**Densities of crystals of space group P3m1 that contain oxygen**

Here we list densities for 10 crystals of space group P3m1 that contain oxygen. The calculations used PBEsol and were run in ABINIT. Mean atomic mass comes from the chemical formula, not from the calculations.

```
crystal      density (g/cm³)  mean atomic mass (u)
GaCuTeO                  6.3                    69
LuGaO3                   7.8                    59
LuAlO3                   7.2                    50
ZnCdO2                   6.3                    52
ZrHfTiPb3O9              8.9                    72
LaLuO3                   8.4                    72
Hf2TiPb3O9               9.7                    78
MgZn2O3                  4.8                    34
MgZnO2                   4.3                    30
LuScO3                   7.6                    54
```

As a rule of thumb, a higher density comes with a higher mean atomic mass in this table. Some crystals do not follow it. The trend does not hold for LuScO3 and GaCuTeO. Density: 7.6 g/cm³ for LuScO3, 6.3 g/cm³ for GaCuTeO. Mean atomic mass: 54 u for LuScO3, 69 u for GaCuTeO. So LuScO3 has the higher density, but its mean atomic mass is lower. Density is mean atomic mass divided by volume per atom. GaCuTeO has the heavier atoms. But its volume per atom is 18.1 Å³, while that of LuScO3 is 11.7 Å³. The extra room makes GaCuTeO the less dense crystal. Of the crystals listed, 3 contain zinc. On average their density is 5.1 g/cm³. The other crystals average 8.0 g/cm³. Among these crystals, the density of Hf2TiPb3O9 is highest, at 9.7 g/cm³. The density of MgZnO2 is lowest, at 4.3 g/cm³.